Calculated elastic constant C44 and elastic constant C13 of crystals that contain mercury

The elastic constant C44 and elastic constant C13 of 8 crystals that contain mercury in this table come from PET-OMat-S+D3(BJ) calculations in UPET.

```
crystal           C44 (GPa)  C13 (GPa)
Hg2SeS (P-4m2)         22.9         46
CdHg4Te5 (I-4m2)       20.6         36
Hg5Te4Se (I-4)         20.0         35
Hg2SeS (P3m1)          12.8         37
Cd2HgSe3 (P3m1)        11.6         35
HgTe (wurtzite)        11.0         27
Cd2HgTe3 (P3m1)         8.9         27
CdHgTeS (P3m1)          0.4         34
```

5 crystals here contain tellurium. Their elastic constant C13 averages 32 GPa, against 39 GPa for the others. A higher elastic constant C13 is mostly found in crystals whose elastic constant C44 is higher. An exception: HgTe has a higher elastic constant C44 than CdHgTeS (11.0 GPa against 0.4 GPa), while its elastic constant C13 is lower (27 GPa against 34 GPa).